Using VASP at the PBE+U level, the net spin moments per atom were worked out for 15 crystals of four elements, as the table shows. The column of mean atomic masses derived from the formulas, not from the calculations.

```
crystal	structure	mean atomic mass (u)	net moment per atom (μB)
NiB2O4F	P3_2	20	0.19
Li4MnRuO6	C2	23	0.08
Na3LiNi4F12	Pm	27	0.00
V3Zn2FeO8	C2/m	33	0.21
LiLaMn2O6	Pmc2_1	35	0.60
BaVCr2O7	Pmmn	37	0.27
RbKCrO3	Cmce	37	0.00
Sr2VGaO5	Ima2	42	0.00
BaInCoF7	C2/c	44	0.00
AlTlCoF6	P321	45	0.33
Mn4GaHgO7	P6_3/mmc	46	1.46
CoGe2PbO7	Cmcm	48	0.00
VAgSbO4	P4_322	49	0.00
Sr3MnIrO7	I4mm	52	0.32
K2FeAg3O4	Ibam	52	0.00
```

In this table, the net spin moment per atom and the mean atomic mass showed no clear relation to each other. Among the 4 crystals that contain manganese, the net spin moment per atom averaged 0.61 μB, against 0.09 μB among the rest.